## Computed minimum optical phonon frequency, elastic constant C11 and elastic constant C33 in crystals of space group P-3m1

In this table you will find 18 crystals of space group P-3m1. I computed their minimum optical phonon frequency, elastic constant C11 and elastic constant C33 with SevenNet-0, running SevenNet. Unlike the other values, the mean atomic mass follows from the chemical formula and not from the calculations.

```
crystal    min. optical phonon at Γ (cm⁻¹)  C11 (GPa)  C33 (GPa)  mean atomic mass (u)
MgCu2SiO4                           -62.05     171.31     370.31                    30
Ca6SeSO4                             64.31     125.87     130.68                    35
YScGa2O6                            103.98     244.07     232.15                    37
Nb2VCN2                              84.49     413.89     359.71                    46
Ti2CrWN4                            -80.17     507.75     587.30                    48
Mn3Co2Ni                             77.86     169.84     181.40                    57
LaGa2BiO6                            61.58     164.83     207.22                    58
Co3Cu2                              -67.37     163.19     321.06                    61
KLiNb2Se4                            33.18     120.00     105.55                    68
Co2Rh                                55.57     380.80     364.71                    74
WMoN2                                74.09     569.24     838.37                    77
Ta2NbC3                              78.33     469.61     423.95                    82
KIn2AgSe2                            42.07      44.55      54.10                    89
Ce2TeS2                              66.66      75.75      65.69                    94
Cu3Pt2                               74.58     152.00     238.21                   116
Co2NiW3                              56.33     334.07     406.12                   121
Pb3SeS2                              32.64      74.57      63.39                   127
Au5PdSn6                             19.07      76.34      95.30                   150
```

If we sort the table by elastic constant C11, KIn2AgSe2 comes at one end with 44.55 GPa and WMoN2 at the other with 569.24 GPa. As a rough rule, the higher the elastic constant C33, the higher the elastic constant C11, with some exceptions. Not every pair fits. For Cu3Pt2 and Mn3Co2Ni the elastic constant C33 is 238.21 GPa and 181.40 GPa, the elastic constant C11 152.00 GPa and 169.84 GPa, so Cu3Pt2 has the lower elastic constant C11 in spite of its higher elastic constant C33. The mean elastic constant C11 is 496.96 GPa for the 3 crystals that contain nitrogen and 184.45 GPa for all others. Negative numbers in the frequency column are not physical frequencies below zero. They stand for imaginary frequencies, and these indicate that the structure is unstable in this form.